The maximum atomic spin moment, degree of spin polarisation near the Fermi level and formation energy of 8 crystals that contain nickel were calculated with PBE by means of VASP. The values are reported in the table below. The mean atomic mass is included for comparison. It is obtained from the formula rather than from the calculations.

| crystal | max. spin moment of an atom (μB) | degree of spin polarisation (%) | mean atomic mass (u) | formation energy (eV/atom) |
|---|---|---|---|---|
| Co3Ni3Cu2 (P4mm) | 1.75 | 70 | 60.00 | 0.0855 |
| Co3Ni2Cu3 (P-6m2) | 1.77 | 80 | 60.60 | 0.3433 |
| Ni5Pd (C2/m) | 0.70 | 81 | 66.65 | 0.0389 |
| Fe5NiRh4 (P4/m) | 3.16 | 80 | 74.96 | -0.0073 |
| MnCoNi3Pt3 (Pmm2) | 3.62 | 55 | 109.40 | -0.1588 |
| FeNiPt2 (Pmmm) | 3.03 | 46 | 126.17 | -0.1926 |
| NiPt (P2) | 0.81 | 58 | 126.89 | -0.0643 |
| NiPt (P3m1) | 0.82 | 63 | 126.89 | -0.0209 |

Crystals with a higher degree of spin polarisation near the Fermi level tend to have a higher formation energy as well. An exception is provided by Ni5Pd and Co3Ni2Cu3. The degree of spin polarisation near the Fermi level is higher for Ni5Pd, at 81 % compared with 80 %, yet the formation energy of Ni5Pd is lower, at 0.0389 eV/atom compared with 0.3433 eV/atom. Averaged over the 4 crystals that contain platinum, the degree of spin polarisation near the Fermi level amounts to 56 %. For the rest of the table the corresponding mean is 78 %. For Co3Ni2Cu3 and Ni5Pd the degree of spin polarisation near the Fermi level is practically the same, 80 % against 81 %. The formation energy, however, is 0.3433 eV/atom in the one case and 0.0389 eV/atom in the other.